### Computed formation energy, density of states near the Fermi level and volume per atom for crystals that contain sulfur

Below are the formation energy, density of states near the Fermi level and volume per atom of 7 crystals that contain sulfur, obtained from r2SCAN+D3(BJ) calculations in GPAW.

| crystal | formation energy (eV/atom) | DOS within 0.2 eV of the Fermi level (states/eV per atom) | volume per atom (Å³) |
|---|---|---|---|
| TiMoS4 (Cm) | -1.169 | 0.551 | 18.16 |
| TiS2 (P6_3/mmc) | -1.423 | 0.249 | 19.17 |
| ReWSe2S2 (P3m1) | -0.544 | 0.597 | 19.03 |
| GaIn2Se2S2 (P3m1) | -0.651 | 0.430 | 25.46 |
| Nb2TeSe2S (P3m1) | -0.934 | 0.969 | 22.56 |
| TaWS4 (P-6m2) | -1.132 | 0.389 | 18.67 |
| TiMoS4 (P-6m2) | -1.232 | 0.272 | 18.42 |

Ordered by formation energy, the crystals fall roughly into the same order of density of states near the Fermi level. Compared with Nb2TeSe2S, ReWSe2S2 has a higher formation energy (-0.544 eV/atom against -0.934 eV/atom) but a lower density of states near the Fermi level (0.597 states/eV per atom against 0.969 states/eV per atom), contrary to the trend. Splitting the table into the 3 crystals that contain selenium and the rest gives a mean formation energy of -0.710 eV/atom for the first group and -1.239 eV/atom for the second.